### Survey of ionisation energy, electron affinity and minimum direct gap across sheets that contain sulfur

This table gives the ionisation energy, electron affinity and minimum direct gap of 12 sheets that contain sulfur. The values are results of calculations with LDA in GPAW. The structures used here come from an earlier relaxation with rev-vdW-DF2.

| crystal | form | ionisation energy (eV) | electron affinity (eV) | minimum direct gap (eV) |
|---|---|---|---|---|
| PtSnS4 | 2 layers | 6.191 | 5.32 | 1.140 |
| GeS | 5 layers | 5.098 | 3.93 | 1.197 |
| SnPS3 | 2 layers | 5.732 | 4.22 | 1.587 |
| WS2 | 5 layers | 5.409 | 4.36 | 1.824 |
| Sc2Ge2S5 | single layer | 6.288 | 5.30 | 0.987 |
| GaSBr | single layer | 6.558 | 5.25 | 1.418 |
| MoS2 | 2 layers | 5.735 | 4.50 | 1.694 |
| PtSeS | 3 layers | 5.399 | 5.12 | 0.640 |
| PdS2 | 2 layers | 5.469 | 4.94 | 1.136 |
| CdSnP2S6 | single layer | 5.811 | 3.95 | 2.074 |
| Mo2SeS3 | 2 layers | 5.936 | 4.71 | 1.460 |
| PtS2 | 3 layers | 5.743 | 5.17 | 1.028 |

An inverse trend is visible. Crystals with a larger minimum direct gap mostly show a smaller electron affinity. PtSnS4 is an exception. Its minimum direct gap is larger than that of PtSeS (1.140 eV against 0.640 eV). Yet its electron affinity, 5.32 eV, is larger than that of PtSeS, 5.12 eV.